Computed maximum shift of a host atom, outward shift of the neighbours and defect formation energy for a set of point defects in crystals that contain germanium

Below we give the maximum shift of a host atom, outward shift of the neighbours and defect formation energy for 7 point defects in crystals that contain germanium, as calculated with r2SCAN in VASP 6.6.1.

```
crystal     crystal structure                                                              defect  max. shift of a host atom (Å)  mean outward shift of neighbours (Å)  defect formation energy (eV)
SiGe2SnO8                  P2                 O vacancy (next to 2 Ge and 1 Sn), cell of 23 atoms                          0.169                                  −0.1                         4.821
Si8GeSn3                 P31m   Ge-on-Si antisite (next to 1 Ge, 2 Si and 1 Sn), cell of 36 atoms                          0.040                                   0.0                        −0.134
SnGeSiC                P6_3mc                                 Si-on-Sn antisite, cell of 32 atoms                          0.209                                  −0.2                         0.034
Cd2SiGeAs4                I-4                   As-on-Cd antisite (site 1 of 2), cell of 32 atoms                          0.056                                   0.0                         2.200
Mg8SiGe3                Pm-3m                                 Si-on-Ge antisite, cell of 24 atoms                          0.005                                   0.0                         0.446
Si5GeSn2                 Cmm2                                        Sn vacancy, cell of 31 atoms                          0.620                                  −0.4                         2.546
ScGeBiTe4                   –  Ge-on-Te antisite (next to 3 Bi and 3 Ge), sheet, cell of 28 atoms                          0.343                                  −0.2                         2.080
```

The Sn vacancy in Si5GeSn2 has the largest maximum shift of a host atom in the table (0.620 Å), and the Si-on-Ge antisite in Mg8SiGe3 has the smallest maximum shift of a host atom (0.005 Å). A larger outward shift of the neighbours mostly goes with a smaller maximum shift of a host atom in this set.

The defects here are neutral. Their energies assume that atoms are exchanged with the pure elements.